### Calculated mean nearest-neighbour distance and in-plane Young's modulus of single layers that contain carbon

We ran GFN1-xTB calculations in tblite on 7 single layers that contain carbon and collected their mean nearest-neighbour distance and in-plane Young's modulus in the table below.

| crystal | mean nearest-neighbour distance (Å) | in-plane Young's modulus (N/m) |
|---|---|---|
| GeC | 1.89 | 116.4 |
| Si3GeC4 | 1.84 | 121.6 |
| Si3C5 | 1.61 | 150.6 |
| SiGe3C4 | 1.86 | 117.6 |
| GeSiC2 | 1.84 | 119.4 |
| Si7C | 2.07 | 58.1 |
| SiC | 1.84 | 124.5 |

There is a rough trend in the table: a larger mean nearest-neighbour distance mostly comes with a lower in-plane Young's modulus. No crystal in the table has an in-plane Young's modulus above that of Si3C5 (150.6 N/m) or below that of Si7C (58.1 N/m).